Listed in this table are 14 crystals of two elements, together with their mean nearest-neighbour distance, Fermi velocity and formation energy. All values were calculated with rev-vdW-DF2 using CP2K.

\begin{tabular}{lrrr}
\hline
crystal & mean nearest-neighbour distance (Å) & mean Fermi velocity (×10⁵ m/s) & formation energy (eV/atom) \\
\hline
MoH (P4\_2/mmc) & 1.8365 & 4.9 & 0.1920 \\
WN (wurtzite) & 1.9929 & 4.0 & -0.3215 \\
ScH2 (fluorite) & 2.0588 & 5.4 & -0.7284 \\
TaAs (wurtzite) & 2.6319 & 4.2 & 0.2278 \\
PtTe (R-3m) & 2.6553 & 7.4 & -0.2236 \\
AgMo (Pmma) & 2.6806 & 3.9 & 0.4972 \\
AgW (Pmma) & 2.7034 & 4.3 & 0.6876 \\
WGe2 (I4/mmm) & 2.7088 & 4.6 & 0.1570 \\
Al3Rh (Cu3Au type) & 2.7371 & 6.3 & -0.4224 \\
NbMo2 (I4/mmm) & 2.7545 & 7.5 & -0.1071 \\
NbAs2 (I4/mmm) & 2.7870 & 7.9 & -0.3514 \\
Ag3Au (P4/mmm) & 2.8959 & 11.4 & -0.0320 \\
Al2Cd (I4/mmm) & 2.9003 & 13.7 & 0.1052 \\
InSe (rock salt) & 2.9590 & 8.2 & -0.4733 \\
\hline
\end{tabular}

- The Fermi velocity ranges from 3.9 ×10⁵ m/s for AgMo to 13.7 ×10⁵ m/s for Al2Cd.
- In general, a higher Fermi velocity is accompanied by a larger mean nearest-neighbour distance, though the relation is not strict.
- The tendency does not hold for MoH and AgMo. With a Fermi velocity of 4.9 ×10⁵ m/s, MoH lies above AgMo at 3.9 ×10⁵ m/s, yet the mean nearest-neighbour distance of MoH is smaller, with 1.8365 Å against 2.6806 Å.